The following table gathers calculated bulk modulus, elastic constant C44, elastic constant C11 and Debye temperature for 7 crystals that contain oxygen. The calculations were performed in SevenNet at the SevenNet-0 level.

```
crystal,structure,bulk modulus (GPa),C44 (GPa),C11 (GPa),elastic Debye temperature (K)
ZrHfSnO6,P3m1,210.6,141,338.1,488
MgSc4ZnO8,F-43m,140.3,75,205.3,584
La2ScFeO6,P-6m2,137.8,71,177.8,394
Zr2SiGeO8,I-4m2,192.8,72,341.4,601
ZrHfGe2O6,R3m,95.4,31,186.5,346
Cd2SiGeO6,R3,151.8,26,286.2,411
K2O,antifluorite,26.7,8,72.4,294
```

The bulk modulus and the elastic constant C11 broadly rise together: where the one is higher, the other is usually higher as well. Compare ZrHfSnO6 with Zr2SiGeO8. With 210.6 GPa against 192.8 GPa, ZrHfSnO6 has a higher bulk modulus, yet its elastic constant C11 of 338.1 GPa is lower than the 341.4 GPa of Zr2SiGeO8. Those crystals that contain zirconium, 3 in number, average 166.3 GPa in bulk modulus, whereas the rest average 114.2 GPa.